For 13 point defects in crystals that contain oxygen, the table gives distance to the site's neighbours and change in volume per atom. Everything in it was computed with SevenNet-l3i5 in SevenNet.

| crystal | crystal structure | defect | mean distance to neighbours (Å) | change in volume (%) |
|---|---|---|---|---|
| ZrO2 | Pnma | Pd-doped, cell of 24 atoms | 2.00 | -3.606 |
| Al3GaO6 | R3 | Si-doped, cell of 40 atoms | 1.86 | -1.483 |
| SiO2 | P6_322 | H-doped, cell of 36 atoms | 1.51 | -0.884 |
| MgZn3O4 | Pm | 25% N | 2.02 | 0.193 |
| AlGaIn2O6 | P-6m2 | Sn-doped, cell of 30 atoms | 2.15 | 0.549 |
| Ga4GeO8 | C2/m | P-doped, cell of 39 atoms | 2.30 | 1.714 |
| MgO | Pm-3n | Au-doped, cell of 24 atoms | 2.33 | 2.819 |
| ZrTiO4 | I-4m2 | In-doped, cell of 30 atoms | 2.17 | 2.883 |
| YGaO3 | P6_3cm | S-doped, cell of 30 atoms | 2.21 | 4.173 |
| IrO2 | P4_2/mnm | Br-doped, cell of 24 atoms | 2.29 | 4.360 |
| TiO2 | rutile | 25% In | 2.15 | 6.797 |
| Mg3CdO4 | P4/mmm | Cl-doped, −1% biaxial strain in the (001) plane, cell of 32 atoms | 2.49 | 9.256 |
| NaLiAl2O4 | C2/m | Ba-doped, cell of 32 atoms | 2.60 | 16.465 |

There is a general tendency for the distance to the site's neighbours to be larger where the change in volume per atom is larger, with some exceptions. TiO2 with 25% In and P-doped Ga4GeO8 go against it. The change in volume per atom of TiO2 with 25% In is larger than that of P-doped Ga4GeO8 (6.797 % and 1.714 %), but the distance to the site's neighbours of TiO2 with 25% In is smaller: 2.15 Å compared with 2.30 Å. Of all the crystals listed, Ba-doped NaLiAl2O4 has the largest change in volume per atom and Pd-doped ZrO2 the smallest change in volume per atom: 16.465 % and -3.606 %, respectively.